Films with (100) faces: work function, surface energy and density of states near the Fermi level

Calculations with PBEsol in GPAW 26.7.0 give the work function, surface energy and density of states near the Fermi level of 9 films with (100) faces, collected in the table below.

| crystal | crystal structure | film | work function (eV) | surface energy (J/m²) | DOS within 0.2 eV of the Fermi level (states/eV per atom) |
|---|---|---|---|---|---|
| Al3Sn(100) | I4/mmm | 4.3 Å | 4.5 | 0.726 | 0.4 |
| AlBP2(100) | C2/m | 11.8 Å | 5.3 | 0.795 | 0.2 |
| HfNbO4(100) | I-4m2 | 6.0 Å | 3.0 | 0.923 | 0.5 |
| Cu2AgSn(100) | Pmn2_1 | 6.7 Å | 4.6 | 0.965 | 0.4 |
| Cu5Au2(100) | C2/m | 8.7 Å | 4.8 | 1.456 | 0.3 |
| TaGa3(100) | I4/mmm | 9.5 Å | 4.5 | 1.677 | 0.4 |
| LuOs2Si2(100) | I4/mmm | 4.1 Å | 4.7 | 2.551 | 1.0 |
| FeCo2WP2(100) | Pmn2_1 | 7.2 Å | 4.9 | 2.644 | 1.0 |
| Co6Pd(100) | C2/m | 11.8 Å | 4.5 | 2.979 | 1.2 |

Co6Pd(100) tops the list for surface energy with 2.979 J/m², while Al3Sn(100) comes last with 0.726 J/m². By and large, the higher the surface energy, the higher the density of states near the Fermi level. Not every pair fits. With a surface energy of 1.456 J/m², Cu5Au2(100) is ahead of Al3Sn(100) at 0.726 J/m², but its density of states near the Fermi level of 0.3 states/eV per atom is lower than the 0.4 states/eV per atom of Al3Sn(100). The comparison of TaGa3(100) with HfNbO4(100) runs against the trend as well. Although TaGa3(100) has the higher surface energy (1.677 J/m² versus 0.923 J/m²), the density of states near the Fermi level of TaGa3(100), at 0.4 states/eV per atom, is lower than the 0.5 states/eV per atom found for HfNbO4(100).